Minimum optical phonon frequency, effective hole mass and maximum zone-centre phonon frequency without LO shift, crystals that contain germanium

Calculated minimum optical phonon frequency, effective hole mass and maximum zone-centre phonon frequency without LO shift of 7 crystals that contain germanium. Method optB88-vdW, program SIESTA 5.4.2.

| crystal | structure | min. optical phonon at Γ (cm⁻¹) | hole mass (mₑ) | max. phonon at Γ, no LO shift (cm⁻¹) |
|---|---|---|---|---|
| ZnGeN2 | R-3m | 125.8 | 0.64 | 611.04 |
| Ge3SnS4 | Pm | 32.6 | 0.44 | 301.22 |
| Ge2SeS | Pmn2_1 | 28.2 | 0.41 | 286.92 |
| Sc4GeTe7 | P-3m1 | 25.7 | 0.37 | 242.38 |
| ZrGeCl6 | P-31m | -74.9 | 0.89 | 336.31 |
| Li2MoGeO6 | R-3 | -90.1 | 2.08 | 823.96 |
| GeSnO3 | Amm2 | -207.3 | 2.25 | 670.94 |

Effective hole mass is largest for GeSnO3 (2.25 mₑ) and smallest for Sc4GeTe7 (0.37 mₑ). Crystals with a larger effective hole mass mostly have a higher maximum zone-centre phonon frequency without LO shift. Against the trend, ZrGeCl6 has a larger effective hole mass than ZnGeN2, 0.89 mₑ against 0.64 mₑ, while its maximum zone-centre phonon frequency without LO shift of 336.31 cm⁻¹ is lower than the 611.04 cm⁻¹ of ZnGeN2.

The phonon frequencies include negative values. These mark imaginary modes, so the structure is not stable in this form.